The values in the table are computed ones: the maximum atomic spin moment and maximum gap near the Fermi level of 12 aluminium vacancies, from PBE runs in CP2K. We did not relax the structures with the same method. They had been relaxed with PBEsol before these calculations.

```
crystal	crystal structure	defect	max. spin moment of an atom (μB)	max. gap near the Fermi level (eV)
Al2O3	R-3c	Al vacancy, cell of 39 atoms	0.47	5.7
LaYAl2O6	R32	Al vacancy, cell of 39 atoms	0.46	4.6
Al3GaO6	R3	Al vacancy (site 1 of 3), cell of 39 atoms	0.46	4.4
ScAlO3	R3c	Al vacancy, cell of 39 atoms	0.45	4.3
AlGaO3	R32	Al vacancy, cell of 39 atoms	0.44	3.7
Al2GaInO6	R3	Al vacancy (site 2 of 2), cell of 39 atoms	0.46	2.7
GaAl3N4	P-42m	Al vacancy (site 1 of 2), −3% biaxial strain in the (001) plane, cell of 31 atoms	0.70	2.3
Al2BN3	–	Al vacancy, sheet, cell of 23 atoms	0.93	2.2
AlP	wurtzite	Al vacancy, cell of 47 atoms	0.58	1.7
Al2SeS	–	Al vacancy (next to 1 Al and 3 Se), sheet, cell of 35 atoms	0.10	1.6
Al5InN6	Cm	Al vacancy (site 3 of 5), cell of 23 atoms	0.76	1.4
Al4SbAs3	P3m1	Al vacancy (site 1 of 4), cell of 31 atoms	0.44	0.7
```

Among these crystals, the Al vacancy in Al4SbAs3 has the smallest maximum gap near the Fermi level, 0.7 eV, while the Al vacancy in Al2O3 has the largest maximum gap near the Fermi level, 5.7 eV. In this table the maximum gap near the Fermi level and the maximum atomic spin moment show no clear relation to each other. If we split the table into the 6 crystals that contain oxygen and the rest, the mean maximum gap near the Fermi level comes out at 4.2 eV and 1.6 eV respectively.